The table below lists the bulk modulus and formation energy of 12 crystals of space group Pmm2, calculated with MACE-MPA-0 in MACE 0.3.16.

| crystal | bulk modulus (GPa) | formation energy (eV/atom) |
|---|---|---|
| SrCaPI | 30 | -1.1975 |
| CeAuBiSb | 60 | -0.6277 |
| SiGe | 78 | 0.0173 |
| YCuSO | 92 | -1.7911 |
| Ta3Nb3Ga2 | 125 | -0.1726 |
| Ti3Co2Ni2Si5 | 148 | -0.5190 |
| SrHf2PbO6 | 149 | -3.1311 |
| Ti2PdPt | 168 | -0.7521 |
| FeNiCuPd | 169 | 0.0081 |
| Co2NiRh | 219 | 0.0379 |
| TaReMo2P4 | 261 | -0.6004 |
| Nb7MoN8 | 296 | -0.9614 |

The highest bulk modulus in the table belongs to Nb7MoN8, at 296 GPa, while the lowest is that of SrCaPI, at 30 GPa. For the crystals considered here, the formation energy and the bulk modulus vary largely independently of each other.